# Gallium-doped crystals that contain phosphorus compared by change in volume per atom, substitution energy and distance to the site's neighbours

Using UPET 0.3.1 with PET-OMAD-S, we calculated the change in volume per atom, substitution energy and distance to the site's neighbours of 6 gallium-doped crystals that contain phosphorus. Here are the numbers.

```
crystal    crystal structure                      defect  change in volume (%)  substitution energy (eV)  mean distance to neighbours (Å)
Cd2AsP3                   C2  Ga-doped, cell of 24 atoms                 -1.80                       0.3                             2.50
InP              zinc blende  Ga-doped, cell of 32 atoms                 -1.47                      -0.3                             2.39
MgSnAsP           I2_12_12_1  Ga-doped, cell of 32 atoms                 -1.38                       0.0                             2.41
In4AsP3                  R3m  Ga-doped, cell of 32 atoms                 -1.36                      -0.2                             2.42
AlP              zinc blende  Ga-doped, cell of 32 atoms                 -0.10                       0.4                             2.36
Al2In4PN5                 Cm  Ga-doped, cell of 24 atoms                  0.54                       1.3                             2.02
```

On the whole, the distance to the site's neighbours goes down as the change in volume per atom goes up: where the change in volume per atom is larger, the distance to the site's neighbours is mostly smaller. The trend does not hold for Ga-doped In4AsP3 and Ga-doped InP. The change in volume per atom is -1.36 % for Ga-doped In4AsP3 and -1.47 % for Ga-doped InP, while the distance to the site's neighbours is 2.42 Å for Ga-doped In4AsP3, which is larger than the 2.39 Å of Ga-doped InP. If we take only the 3 crystals that contain arsenic, the mean change in volume per atom is -1.51 %. For the rest it is -0.34 %. Of all the crystals listed, Ga-doped Al2In4PN5 has the largest change in volume per atom at 0.54 %, while Ga-doped Cd2AsP3 has the smallest at -1.80 %. All defects here are neutral. Their energies assume atoms are exchanged with the pure elements.